For 13 crystals of space group I-4m2, the Fermi velocity and density of states near the Fermi level were calculated with SIESTA 5.4.2 at the PBEsol level. The results are given in the table.

| crystal | mean Fermi velocity (×10⁵ m/s) | DOS within 0.2 eV of the Fermi level (states/eV per atom) |
|---|---|---|
| MnFeNi2 | 2.7 | 0.83 |
| NbAl2Ni | 2.9 | 0.85 |
| MnFePt2 | 3.0 | 0.82 |
| MnFePd2 | 3.3 | 0.71 |
| TlAuTe2 | 6.4 | 0.51 |
| TaSi | 6.4 | 0.50 |
| PdPtSi | 6.7 | 0.45 |
| TlAgTe2 | 8.9 | 0.35 |
| MgZnGa | 11.3 | 0.45 |
| MgGaCd | 11.4 | 0.42 |
| GeSn | 12.6 | 0.43 |
| MgGaIn | 12.7 | 0.43 |
| SiGe | 13.3 | 0.36 |

A tendency is observed for the density of states near the Fermi level to be lower where the Fermi velocity is higher. A departure from this tendency is seen for MgGaIn and TlAgTe2. Although the Fermi velocity of MgGaIn (12.7 ×10⁵ m/s) is higher than that of TlAgTe2 (8.9 ×10⁵ m/s), its density of states near the Fermi level is higher, at 0.43 states/eV per atom against 0.35 states/eV per atom. Descending one group in the series MnFeNi2 0.83 states/eV per atom, MnFePd2 0.71 states/eV per atom, MnFePt2 0.82 states/eV per atom, with all other elements unchanged, the density of states near the Fermi level is not altered in a consistent direction.